The table below lists ionisation energy, surface energy relative to the bulk and H2 and band gap for 9 films with (001) faces, all calculated with PBEsol in GPAW.

```
crystal      crystal structure              film  ionisation energy (eV)  surface energy against bulk and H2 (J/m²)  band gap (eV)
Si(001)                diamond   8.2 Å, H-capped                    5.13                                       0.49           1.38
Ge(001)               P4_32_12   8.8 Å, H-capped                    5.11                                       0.51           1.36
SiGe(001)                 C2/c   8.3 Å, H-capped                    4.95                                       0.53           1.35
GeSn(001)                 Pmma   6.2 Å, H-capped                    4.92                                       0.76           0.67
Ge3Sn(001)                C2/m   7.2 Å, H-capped                    4.85                                       0.62           0.99
Sn(001)                diamond  11.4 Å, H-capped                    4.75                                       0.63           0.52
SiGeSn(001)               C2/m  10.6 Å, H-capped                    4.65                                       0.57           0.80
SiGe2(001)                C2/c   9.7 Å, H-capped                    4.55                                       0.25           0.88
SiSn(001)                 Pmma  12.1 Å, H-capped                    4.38                                       0.81           0.26
```

In most cases, a crystal whose surface energy relative to the bulk and H2 is higher has a smaller band gap. Compared with SiGe2(001), Ge(001) has a higher surface energy relative to the bulk and H2, 0.51 J/m² against 0.25 J/m². Even so, its band gap of 1.36 eV is larger than that of SiGe2(001), 0.88 eV. The surface energy relative to the bulk and H2 ranges from 0.25 J/m² for SiGe2(001) to 0.81 J/m² for SiSn(001). Similar surface energy relative to the bulk and H2 does not imply similar band gap: Ge3Sn(001) (0.62 J/m², 0.99 eV) and Sn(001) (0.63 J/m², 0.52 eV) show this.